# Density and lattice parameter a of crystals with the rock-salt structure

Below are the density and lattice parameter a of 9 crystals with the rock-salt structure. The calculations used PET-OMat-S+D3(BJ) as implemented in UPET. Mean atomic masses need no calculation of the kind above. They are read off the chemical formula.

```
crystal  density (g/cm³)   a (Å)  mean atomic mass (u)
CsCl               3.292  6.9773                  84.2
NaI                3.859  6.3660                  74.9
SrSe               4.601  6.2187                  83.3
AgBr               6.636  5.7282                  93.9
RbF                3.811  5.6678                  52.2
CaS                2.669  5.6415                  36.1
KH                 1.530  5.5842                  20.1
CaO                3.382  4.7935                  28.0
ScN                4.362  4.4776                  29.5
```

Crystals with a higher mean atomic mass mostly have a larger lattice parameter a as well. The tendency does not hold for AgBr and NaI. Although AgBr has a higher mean atomic mass (93.9 u against 74.9 u), its lattice parameter a of 5.7282 Å is smaller than the 6.3660 Å of NaI. Of all entries, CsCl has the largest lattice parameter a (6.9773 Å) and ScN the smallest lattice parameter a (4.4776 Å).